We report the band gap and mean nearest-neighbour distance of 12 crystals that contain scandium. Every value results from a calculation with r2SCAN in the unnamed plane-wave code.

```
crystal	band gap (eV)	mean nearest-neighbour distance (Å)
ScCdGe (P6_3mc)	0.000	2.796
YScTa2O8 (P2)	4.726	1.963
ScAlGa6N8 (C2/m)	1.175	2.062
YSc4N5 (R-3m)	0.324	2.281
Sc2Ga5InN8 (P-42m)	2.427	1.991
ScSb (rock salt)	0.000	2.942
Sc3ZnO (Pm-3m)	0.000	2.353
Y2Sc3Al3N8 (Pmm2)	0.885	2.151
Sc3In2N5 (I4/mmm)	0.827	2.249
ScBiO3 (Pnma)	3.382	2.144
ScZn2Al2InO8 (C2/m)	3.384	1.962
LaScAlGaO6 (R3)	5.060	1.985
```

The mean nearest-neighbour distance and the band gap run in opposite directions: where the mean nearest-neighbour distance is larger, the band gap is usually smaller. One exception is LaScAlGaO6: its mean nearest-neighbour distance is larger than that of ScZn2Al2InO8 (1.985 Å against 1.962 Å), yet its band gap is larger (5.060 eV against 3.384 eV).

For the 5 entries that contain oxygen, the average band gap comes to 3.310 eV, while the remaining entries average 0.805 eV. Sc2Ga5InN8 and LaScAlGaO6 show that a similar mean nearest-neighbour distance (1.991 Å, 1.985 Å) does not imply a similar band gap (2.427 eV, 5.060 eV).